Calculated lattice parameter a, elastic constant C11 and Young's modulus of crystals with the cubic perovskite structure

For 15 crystals with the cubic perovskite structure, we calculated the lattice parameter a, elastic constant C11 and Young's modulus with MACE-MPA-0, using MACE. The results are collected in the table below.

```
crystal	a (Å)	C11 (GPa)	Young's modulus (GPa)
RbPbBr3	5.99	44	18.9
CsGaCl3	5.23	47	33.6
BaTiSe3	5.06	79	55.7
BaTiS3	4.82	114	85.7
ZrGeO3	4.16	278	109.7
HfSnO3	4.14	313	187.0
NbPbO3	4.12	269	128.3
CaHfO3	4.10	350	224.9
ScInO3	4.09	255	128.2
SrTaO3	4.06	349	189.4
CaTaO3	4.02	381	155.1
MgTaO3	3.99	408	138.6
NaSbO3	3.97	330	244.3
TiInO3	3.94	305	188.7
GdGaO3	3.86	310	226.0
```

At the top of the range in lattice parameter a sits RbPbBr3 with 5.99 Å, and at the bottom GdGaO3 with 3.86 Å. In most cases, the crystal with the larger lattice parameter a has the lower Young's modulus. An example that does not fit is CaHfO3, whose lattice parameter a (4.10 Å) is larger than that of MgTaO3 (3.99 Å), although its Young's modulus (224.9 GPa) is higher than that of MgTaO3 (138.6 GPa).